## Band gap and formation energy for a set of crystals that contain scandium

All band gap and formation energy values in the following table come from PBEsol calculations in VASP. The table covers 17 crystals that contain scandium.

```
crystal              band gap (eV)  formation energy (eV/atom)
ScZnPt (Cmcm)                 0.00                       −0.93
LuScMn4O8 (C2/m)              0.00                       −2.28
YSc3In2P5N (C2/m)             0.00                       −0.88
Y3ScB8 (P6/mmm)               0.00                       −0.67
ScBN2 (Amm2)                  0.00                       −1.19
Ca2Sc2As2C (P-6m2)            0.00                       −0.57
YSc2Ga3N6 (C2/m)              0.00                       −0.95
ScAg (CsCl type)              0.00                       −0.30
ScFeBC (P4mm)                 0.00                       −0.24
ScNi6C2S2 (Pm)                0.00                       −0.25
ScZn2Te3H (P-6m2)             0.00                       −0.47
ScFe2 (cubic Laves)           0.00                       −0.30
Sc3Al2InN6 (Amm2)             1.41                       −1.35
Sc3GaIn2N6 (C2/m)             1.71                       −0.97
BaScIO2 (Cmcm)                2.93                       −2.82
Sc3BiO6 (R32)                 3.14                       −3.01
LaScO3 (P2_1/m)               3.82                       −3.56
```

A larger band gap tends to come with a lower formation energy here, although the pattern is not strict. Compare Sc3GaIn2N6 with LuScMn4O8: with band gap values of 1.71 eV and 0.00 eV, the band gap of Sc3GaIn2N6 is larger. Its formation energy, however, is higher, at −0.97 eV/atom against −2.28 eV/atom. No crystal in the table has a formation energy above that of ScFeBC (−0.24 eV/atom) or below that of LaScO3 (−3.56 eV/atom). Averaged over the 4 crystals that contain oxygen, the formation energy is −2.92 eV/atom, against −0.70 eV/atom for the rest.